This table holds calculated values for 10 crystals that contain magnesium. It gives their density, band gap and volume per atom. OFR2 in VASP was used.

| crystal | density (g/cm³) | band gap (eV) | volume per atom (Å³) |
|---|---|---|---|
| GdMg2Pt9 (R-3m) | 15.6 | 0.00 | 17.4 |
| MgCd2O3 (P3m1) | 5.6 | 0.00 | 14.8 |
| Mg2Si (antifluorite) | 2.0 | 0.30 | 20.9 |
| MgTe (NiAs type) | 5.0 | 1.11 | 25.5 |
| MgWN2 (P6_3/mmc) | 10.1 | 1.14 | 9.7 |
| Mg2Zn2CdTe5 (I-4m2) | 5.0 | 1.67 | 31.0 |
| Mg5Se4S (Immm) | 4.0 | 2.14 | 19.4 |
| Mg2TeSe (P-4m2) | 3.6 | 2.26 | 29.1 |
| MgTe (zinc blende) | 3.8 | 2.81 | 32.9 |
| MgSe (zinc blende) | 3.3 | 2.98 | 25.7 |

The volume per atom is largest for MgTe (zinc blende) (32.9 Å³) and smallest for MgWN2 (9.7 Å³). Crystals with a larger volume per atom mostly have a larger band gap. One exception is GdMg2Pt9. It has a larger volume per atom than MgWN2 (17.4 Å³ against 9.7 Å³), but a smaller band gap (0.00 eV against 1.14 eV). Split the table into the 4 crystals that contain tellurium and the rest. The mean volume per atom is 29.6 Å³ for the first group and 18.0 Å³ for the second. MgTe (NiAs type) and MgSe are close in volume per atom (25.5 Å³ and 25.7 Å³). They are far apart in band gap (1.11 eV and 2.98 eV).